Overview of the calculated lattice parameter a, elastic constant C11 and elastic constant C44 of crystals with the antifluorite structure

For 8 crystals with the antifluorite structure, the lattice parameter a, elastic constant C11 and elastic constant C44 were calculated with vdW-DF-cx using SIESTA 5.4.2, and the results are given in the table.

| crystal | a (Å) | C11 (GPa) | C44 (GPa) |
|---|---|---|---|
| In2Pb | 7.32 | 36.22 | 0 |
| Cd2Pb | 7.00 | 40.78 | 0 |
| Mg2Pb | 6.89 | 70.48 | 29 |
| Mg2Sn | 6.80 | 78.07 | 32 |
| Mg2Si | 6.39 | 121.32 | 46 |
| Rh2Bi | 6.20 | 172.95 | 29 |
| Rh2Sb | 6.03 | 232.34 | 42 |
| Rh2P | 5.52 | 485.57 | 52 |

The lattice parameter a is largest for In2Pb (7.32 Å) and smallest for Rh2P (5.52 Å). No crystal is out of place: the sequence by elastic constant C11 is the sequence by lattice parameter a read backwards. A mean lattice parameter a of 5.92 Å is obtained for the 3 crystals that contain rhodium, and one of 6.88 Å for the rest.